### Calculation of effective electron mass and minimum direct gap for crystals of three elements

The effective electron mass and minimum direct gap of 13 crystals of three elements have been calculated with mBJ, using VASP 6.6.1. The results are collected in the following table. Prior to these calculations, all structures were relaxed with r2SCAN. Unlike the other columns, the mean atomic mass follows directly from the formula.

```
crystal,structure,mean atomic mass (u),electron mass (mₑ),minimum direct gap (eV)
HgCdTe2,P3m1,142.1,0.1,0.6
Cd5TeSe4,I-4m2,100.6,0.2,1.7
CsCdCl3,cubic perovskite,70.3,0.4,4.2
CsBiF4,R-3m,69.6,1.3,5.9
HfZnN2,I4_1/amd,68.0,0.4,3.0
Al2SbAs,P-4m2,62.7,0.2,1.4
KCdP,P4/nmm,60.8,0.3,1.8
HfSn3O8,P2,55.2,0.4,4.2
ScInO3,P6_3/mmc,41.6,0.5,4.2
Zn2SiO4,I-42d,31.8,0.4,5.0
Na2NiO2,Immm,27.3,2.1,2.9
B3PN2,Imm2,15.2,0.4,1.7
Li2CO3,P6_3/mmc,12.3,3.1,6.7
```

The largest effective electron mass in the table is found for Li2CO3 (3.1 mₑ), the smallest for HgCdTe2 (0.1 mₑ). A tendency is seen for the minimum direct gap to rise with the effective electron mass: a larger effective electron mass mostly goes with a larger minimum direct gap. One exception is given by Na2NiO2, whose effective electron mass (2.1 mₑ) is larger than that of Zn2SiO4 (0.4 mₑ) while its minimum direct gap (2.9 eV) is smaller than that of Zn2SiO4 (5.0 eV). The mean effective electron mass is 1.3 mₑ for the 5 crystals that contain oxygen and 0.4 mₑ for all others.